# Maximum atomic spin moment, gap between filled and empty levels, maximum shift of a host atom and defect formation energy of point defects in crystals that contain oxygen

I ran r2SCAN calculations in VASP 6.6.1 for 15 point defects in crystals that contain oxygen. The table gives the resulting maximum atomic spin moment, gap between filled and empty levels, maximum shift of a host atom and defect formation energy for each of them.

| crystal | crystal structure | defect | max. spin moment of an atom (μB) | gap between filled and empty levels (eV) | max. shift of a host atom (Å) | defect formation energy (eV) |
|---|---|---|---|---|---|---|
| Mg2TiSiO6 | R3 | Ti vacancy, cell of 39 atoms | 0.6 | 0.000 | 0.32 | 15.0 |
| Ta2O5 | Cmmm | Ta vacancy, cell of 27 atoms | 0.9 | 0.000 | 1.29 | 14.5 |
| Si3SnO8 | Cmmm | Si vacancy (site 1 of 2), cell of 23 atoms | 0.5 | 0.000 | 0.26 | 14.0 |
| InBO3 | R-3c | In vacancy, cell of 39 atoms | 0.3 | 0.000 | 0.12 | 10.6 |
| ScGa2InO6 | R3 | Ga vacancy (site 1 of 2), cell of 39 atoms | 0.5 | 0.310 | 0.32 | 9.4 |
| Zn2SnO4 | spinel | Sn vacancy, cell of 27 atoms | 0.6 | 0.000 | 0.24 | 9.3 |
| Mg4HfTiO8 | P222_1 | Mg vacancy (site 2 of 3), cell of 27 atoms | 0.5 | 0.000 | 0.25 | 9.3 |
| MgZn2O3 | Cm | Mg vacancy (site 1 of 2), cell of 35 atoms | 0.3 | 0.000 | 0.23 | 8.9 |
| AlInO3 | R3c | In vacancy, cell of 39 atoms | 0.6 | 0.313 | 0.19 | 8.6 |
| MgZn2Cd3O6 | P3m1 | Cd vacancy (site 3 of 3), cell of 35 atoms | 0.4 | 0.000 | 0.10 | 5.5 |
| MnO2 | P4_2nm | Mn vacancy, cell of 35 atoms | 2.7 | 0.000 | 0.18 | 4.9 |
| MgV2O6 | C2/m | O vacancy (3-fold site), cell of 26 atoms | 1.5 | 0.377 | 0.26 | 4.5 |
| Al2O3 | C2/m | Al vacancy (4-fold site), cell of 29 atoms | 0.7 | 0.565 | 0.15 | 4.3 |
| NbAlO4 | I-4m2 | Al-on-Nb antisite, cell of 30 atoms | 0.6 | 0.897 | 0.10 | 3.4 |
| Zn2Co3O8 | P6_3mc | Zn-on-Co antisite, cell of 26 atoms | 0.9 | 0.052 | 0.18 | 1.9 |

Crystals with a larger maximum shift of a host atom mostly have a higher defect formation energy as well. Among the exceptions I count the O vacancy in MgV2O6 and the In vacancy in InBO3. Here the crystal with the larger maximum shift of a host atom, the O vacancy in MgV2O6 (0.26 Å against 0.12 Å), has the lower defect formation energy (4.5 eV against 10.6 eV). I treat the defects as neutral and take the pure elements as the source and sink for exchanged atoms.